# Crystals that contain aluminium: band gap, density of states near the Fermi level and volume per atom

Calculations with RPBE, carried out in VASP, provide the band gap, density of states near the Fermi level and volume per atom of the 7 crystals that contain aluminium listed in the table below.

| crystal | band gap (eV) | DOS within 0.2 eV of the Fermi level (states/eV per atom) | volume per atom (Å³) |
|---|---|---|---|
| BaAl4 (I4/mmm) | 0.00 | 0.3 | 24.3 |
| Al3In (I4/mmm) | 0.00 | 0.5 | 19.7 |
| Al2Mo (I4/mmm) | 0.00 | 0.9 | 15.7 |
| AlCu (CsCl type) | 0.00 | 0.4 | 13.8 |
| AlCu2Ru (F-43m) | 0.00 | 0.4 | 13.3 |
| NbAl2 (P6_222) | 0.00 | 0.8 | 17.3 |
| Al2PtIr (P4/mmm) | 0.00 | 0.2 | 14.5 |

The volume per atom ranges from 13.3 Å³ for AlCu2Ru to 24.3 Å³ for BaAl4. For the crystals considered here, the volume per atom and the density of states near the Fermi level vary largely independently of each other.